# Computed density, effective electron mass and volume per atom of crystals of three elements

This data set lists the density, effective electron mass and volume per atom of 8 crystals of three elements, all calculated with RPBE+D3 in GPAW 26.7.0.

| crystal | density (g/cm³) | electron mass (mₑ) | volume per atom (Å³) |
|---|---|---|---|
| Cd4TeS3 (P-43m) | 5.1 | 0.109 | 27.652 |
| ZnHg2Te3 (C2) | 7.7 | 0.237 | 30.355 |
| Cd2TeS (P-4m2) | 5.3 | 0.087 | 30.034 |
| AlInO3 (R3c) | 6.0 | 0.278 | 10.566 |
| Sb2Te2S (R3m) | 5.9 | 0.172 | 29.855 |
| SiSnC2 (P3m1) | 5.3 | 0.451 | 13.310 |
| CaZn2P2 (P-3m1) | 4.0 | 0.337 | 19.256 |
| Cd4Te3S (P-43m) | 5.5 | 0.075 | 32.605 |

There is a tendency, with some exceptions, for the volume per atom to be smaller in crystals where the effective electron mass is larger. ZnHg2Te3 and Cd4TeS3 go against this tendency. The effective electron mass of ZnHg2Te3 (0.237 mₑ) is larger than that of Cd4TeS3 (0.109 mₑ), yet its volume per atom (30.355 Å³) is larger than the volume per atom of Cd4TeS3 (27.652 Å³).